**Data on crystals of space group Pmc2_1 that contain tellurium: lattice parameter c, volume per atom, lattice parameter b and minimum direct gap**

The table below lists the lattice parameter c, volume per atom, lattice parameter b and minimum direct gap of 6 crystals of space group Pmc2_1 that contain tellurium, all calculated with r2SCAN in the unnamed code.

```json
[
  {"crystal": "ZnBeTe2", "c (Å)": 6.8426, "volume per atom (Å³)": 25.5, "b (Å)": 7.201, "minimum direct gap (eV)": 2.33},
  {"crystal": "MgZnTe2", "c (Å)": 7.2939, "volume per atom (Å³)": 31.2, "b (Å)": 7.727, "minimum direct gap (eV)": 2.17},
  {"crystal": "ZnCdTe2", "c (Å)": 7.3538, "volume per atom (Å³)": 31.8, "b (Å)": 7.769, "minimum direct gap (eV)": 1.40},
  {"crystal": "MgCdTe2", "c (Å)": 7.5315, "volume per atom (Å³)": 34.5, "b (Å)": 7.957, "minimum direct gap (eV)": 2.06},
  {"crystal": "HgCdTe2", "c (Å)": 7.6103, "volume per atom (Å³)": 35.4, "b (Å)": 8.020, "minimum direct gap (eV)": 0.33},
  {"crystal": "CdPbTe2", "c (Å)": 7.1633, "volume per atom (Å³)": 40.2, "b (Å)": 9.712, "minimum direct gap (eV)": 1.82}
]
```

The lattice parameter c ranges from 6.8426 Å for ZnBeTe2 up to 7.6103 Å for HgCdTe2. The minimum direct gap and the lattice parameter c tend to move in opposite directions: where the minimum direct gap is larger, the lattice parameter c is mostly smaller. This is not without exceptions. MgZnTe2, whose minimum direct gap of 2.17 eV is larger than that of CdPbTe2 (1.82 eV), has a lattice parameter c of 7.2939 Å, which is larger than the 7.1633 Å of CdPbTe2. The 3 crystals that contain zinc have a mean lattice parameter c of 7.1634 Å, while the remaining ones average 7.4350 Å.